Below are the mean nearest-neighbour distance and Poisson's ratio for 9 crystals of space group Cmmm. All values are my own calculations, done with LDA in SIESTA 5.4.2.

| crystal | mean nearest-neighbour distance (Å) | Poisson's ratio |
|---|---|---|
| Co2IrSn3 | 2.61 | 0.2805 |
| GeSnO4 | 1.93 | 0.3440 |
| Mg3ZnO4 | 2.09 | 0.2157 |
| IrRuO4 | 1.93 | 0.3536 |
| ReW2O9 | 1.87 | 0.2832 |
| ZrGeO4 | 1.94 | 0.2979 |
| HfGeO4 | 1.94 | 0.2941 |
| V4CN3 | 2.01 | 0.2633 |
| Li6IBrCl4 | 2.48 | 0.2214 |

On the whole, the mean nearest-neighbour distance is smaller where the Poisson's ratio is higher. Co2IrSn3 and Mg3ZnO4 go against this. Co2IrSn3 has the higher Poisson's ratio of the two, 0.2805 compared with 0.2157, but its mean nearest-neighbour distance, 2.61 Å, is larger than the 2.09 Å of Mg3ZnO4. I see the same break in the pattern for ZrGeO4 compared with ReW2O9. ZrGeO4 has a higher Poisson's ratio, 0.2979 to 0.2832, while its mean nearest-neighbour distance (1.94 Å) is larger than that of ReW2O9 (1.87 Å). I get the highest Poisson's ratio for IrRuO4, at 0.3536, and the lowest Poisson's ratio for Mg3ZnO4, at 0.2157. Similar Poisson's ratio does not mean similar mean nearest-neighbour distance here: Co2IrSn3 (0.2805, 2.61 Å) and ReW2O9 (0.2832, 1.87 Å).